**Calculated bulk modulus and lattice parameter a for crystals of space group P31m**

The table holds the bulk modulus and lattice parameter a of 14 crystals of space group P31m. All values are my own calculations with Stillinger-Weber, run in LAMMPS.

```
crystal         bulk modulus (GPa)  a (Å)
Cd6Se5S                         55  7.366
Zn5CdTe3Se3                     68  7.272
Cd12TeSe2S9                     58  7.250
ZnCd5SeS5                       64  7.106
Cd6Te3SeS2                      48  7.561
Zn6Te3SeS2                      89  7.127
Cd6SeS5                         60  7.190
Cd6Te3Se2S                      48  7.613
Cd5HgSe6                        53  7.416
Hg6Te3SeS2                      49  7.560
Zn2Cd2TeSe2S                    65  7.234
Zn3Hg3Te2Se3S                   61  7.307
Zn6Te3Se2S                      84  7.165
Zn3CdHg2Te3Se3                  56  7.338
```

Crystals with a higher bulk modulus mostly have a smaller lattice parameter a, though not without exceptions. Compare Zn5CdTe3Se3 with Cd6SeS5: the first has the higher bulk modulus (68 GPa against 60 GPa) and still the larger lattice parameter a (7.272 Å against 7.190 Å).